# Table of net spin moment per atom, work function and surface energy for films with (111) faces

Calculations with PBE, performed in Quantum ESPRESSO 7.5, provide the net spin moment per atom, work function and surface energy of 13 films with (111) faces, which are shown in the table.

\begin{tabular}{lrrrrr}
\hline
crystal & crystal structure & film & net moment per atom (μB) & work function (eV) & surface energy (J/m²) \\
\hline
Ti3Ag(111) & Cu3Au type & 4.7 Å & 0.3 & 4.141 & 1.6 \\
VAg3(111) & Cu3Au type & 7.2 Å & 0.9 & 4.287 & 0.9 \\
MnZn3(111) & Cu3Au type & 4.4 Å & 0.8 & 4.293 & 0.9 \\
InNi3(111) & Cu3Au type & 4.3 Å & 0.3 & 4.553 & 1.3 \\
Fe3Pd(111) & Cu3Au type & 8.6 Å & 2.2 & 4.692 & 1.8 \\
Ag2Ru(111) & antifluorite & 7.2 Å & 0.7 & 4.743 & 0.8 \\
Ni3Pd(111) & Cu3Au type & 6.3 Å & 0.7 & 5.020 & 1.7 \\
Ni(111) & fcc & 4.1 Å & 0.7 & 5.031 & 1.9 \\
Co(111) & fcc & 18.3 Å & 1.7 & 5.032 & 2.1 \\
FeNi3(111) & Cu3Au type & 10.2 Å & 1.3 & 5.049 & 2.0 \\
Co3W(111) & Cu3Au type & 8.3 Å & 0.3 & 5.126 & 2.6 \\
Ni3Pt(111) & Cu3Au type & 10.6 Å & 0.7 & 5.165 & 1.8 \\
NiPt3(111) & Cu3Au type & 6.7 Å & 0.4 & 5.530 & 1.6 \\
\hline
\end{tabular}

For the crystals listed, the net spin moment per atom and the surface energy appear to vary independently of each other.